Listed here are 10 films with (10-10) faces with their work function, surface energy, density of states near the Fermi level and mean nearest-neighbour distance. All values were calculated with PBE in the unnamed plane-wave code.

| crystal | crystal structure | film | work function (eV) | surface energy (J/m²) | DOS within 0.2 eV of the Fermi level (states/eV per atom) | mean nearest-neighbour distance (Å) |
|---|---|---|---|---|---|---|
| Pd(10-10) | hcp | 14.4 Å | 5.204 | 1.3 | 2.116 | 2.7293 |
| CrSb(10-10) | NiAs type | 13.9 Å | 4.795 | 0.9 | 0.510 | 2.7241 |
| Ru(10-10) | hcp | 9.3 Å | 4.749 | 3.0 | 1.385 | 2.6212 |
| NiAu(10-10) | R-3m | 6.5 Å | 5.168 | 1.0 | 1.500 | 2.5581 |
| NbReSi(10-10) | P-62m | 6.0 Å | 4.437 | 2.7 | 1.015 | 2.5315 |
| FePt(10-10) | R-3m | 3.9 Å | 4.875 | 1.8 | 0.974 | 2.5272 |
| PdPtSi(10-10) | P-62m | 16.8 Å | 4.811 | 1.5 | 0.255 | 2.4379 |
| TiCoSi(10-10) | P-62m | 20.9 Å | 3.907 | 2.8 | 0.878 | 2.4103 |
| ZrTa2N3(10-10) | P-62m | 18.3 Å | 4.755 | 2.8 | 0.353 | 2.1144 |
| Ta2NbO6(10-10) | P-3m1 | 6.3 Å | 4.144 | 0.4 | 0.417 | 1.9572 |

Of all entries, Pd(10-10) has the largest mean nearest-neighbour distance (2.7293 Å) and Ta2NbO6(10-10) the smallest (1.9572 Å). In general, a larger mean nearest-neighbour distance goes with a higher density of states near the Fermi level in this table, though not in every case. For CrSb(10-10) and NbReSi(10-10), the tendency is reversed. Although CrSb(10-10) has the larger mean nearest-neighbour distance (2.7241 Å against 2.5315 Å), its density of states near the Fermi level of 0.510 states/eV per atom is lower than that of NbReSi(10-10), 1.015 states/eV per atom. A further exception is found for PdPtSi(10-10) and Ta2NbO6(10-10): PdPtSi(10-10) has the larger mean nearest-neighbour distance (2.4379 Å against 1.9572 Å), yet its density of states near the Fermi level is lower, at 0.255 states/eV per atom compared with 0.417 states/eV per atom for Ta2NbO6(10-10). With almost equal mean nearest-neighbour distance, 2.7293 Å for Pd(10-10) and 2.7241 Å for CrSb(10-10), the two differ clearly in density of states near the Fermi level: 2.116 states/eV per atom against 0.510 states/eV per atom.